Calculated values (PBEsol, CP2K) of the minimum optical phonon frequency and volume per atom are tabulated for 13 crystals of space group P-4m2.

```
crystal    min. optical phonon at Γ (cm⁻¹)  volume per atom (Å³)
Cd2SeS                               53.46                26.818
Ga4Sb3P                            -110.09                26.886
Hg2TeSe                              19.33                32.453
Al2AsP                              113.42                22.059
HfAlTlBi2                            28.86                31.896
Si2GeSn                              69.95                24.851
Ga3InSb4                           -148.73                30.849
ZrHfSe4                             -51.51                23.307
SiGe2Sn                              42.61                25.547
In4Sb3P                              29.54                32.909
B2AsN                               303.41                 9.538
Zr2SiGeS2                           129.51                17.071
HfAlTlP2                             43.18                24.891
```

The minimum optical phonon frequency of B2AsN, 303.41 cm⁻¹, is the highest minimum optical phonon frequency in the table. At the other end stands Ga3InSb4 with -148.73 cm⁻¹. The volume per atom and the minimum optical phonon frequency tend to move in opposite directions. An exception is Cd2SeS: its volume per atom is larger than that of ZrHfSe4 (26.818 Å³ against 23.307 Å³), yet its minimum optical phonon frequency is higher (53.46 cm⁻¹ against -51.51 cm⁻¹). Split by whether they contain antimony, the crystals give mean minimum optical phonon frequencies of -76.43 cm⁻¹ (3 crystals) and 75.22 cm⁻¹ (the rest).

In the phonon table, imaginary frequencies are listed as negative values. A negative frequency indicates that the structure is not stable in the form computed.